## Table of density and lattice parameter a for crystals of space group P31m that contain selenium

For 10 crystals of space group P31m that contain selenium we computed the density and lattice parameter a at the PET-MAD-S 1.6+D3(BJ) level in UPET. The results are given in the following table. The mean atomic mass in the table comes straight from the formula, not from the calculations.

| crystal | density (g/cm³) | a (Å) | mean atomic mass (u) |
|---|---|---|---|
| Al4Te2SeS | 3.6 | 6.71 | 59.3 |
| Ge2SnSe3S3 | 4.9 | 6.21 | 66.3 |
| ZnBe3Cd2Te3Se3 | 5.4 | 7.05 | 78.1 |
| Ga2In2TeSeS2 | 5.0 | 6.69 | 80.0 |
| Ga6In6TeSe9S2 | 5.2 | 6.72 | 83.7 |
| Zn2Cd2TeSe2S | 5.4 | 7.20 | 84.1 |
| Ga12Te9SeS2 | 5.2 | 6.87 | 88.7 |
| Ga12Te9Se2S | 5.3 | 6.89 | 90.6 |
| Al2GaIn9Te3Se9 | 5.3 | 6.96 | 93.8 |
| AlGa2In9Te3Se9 | 5.4 | 6.96 | 95.6 |

The lattice parameter a and the density mostly move together here. A crystal with a larger lattice parameter a usually also has a higher density. One exception is Al4Te2SeS compared with Ge2SnSe3S3: Al4Te2SeS has the larger lattice parameter a of the two (6.71 Å against 6.21 Å), yet its density is lower (3.6 g/cm³ against 4.9 g/cm³). The 7 crystals that contain sulfur have a mean lattice parameter a of 6.76 Å, compared with 6.99 Å for the others.